Calculated band gaps for crystals of two elements

We calculated band gaps for 10 crystals of two elements. The runs used HSE06@PBE in GPAW 26.7.0. Results are in the table. Structures were not relaxed in these runs. They had been relaxed earlier with r2SCAN. Mean atomic mass comes from the chemical formula, not from the calculations.

```
crystal	mean atomic mass (u)	band gap (eV)
MgO (P4_2/mnm)	20.15	5.11
CaF2 (rutile)	26.02	9.03
B6Sb (R-3m)	26.66	2.84
RbN3 (P4/mmm)	31.87	4.99
Si5Ge (Imm2)	35.51	1.10
GeC (zinc blende)	42.32	2.40
InF3 (R-3c)	42.95	6.36
Si3Sn (P2/m)	50.74	0.70
SiGe2 (Imma)	57.78	0.98
BiCl3 (ReO3 type)	78.83	1.70
```

Crystals with a higher mean atomic mass mostly have a smaller band gap. Compare InF3 and B6Sb. Mean atomic mass: 42.95 u and 26.66 u. Band gap: 6.36 eV and 2.84 eV. So InF3 has the higher mean atomic mass but the larger band gap. GeC (42.32 u) and InF3 (42.95 u) are close in mean atomic mass. Their band gap values, 2.40 eV and 6.36 eV, are well apart.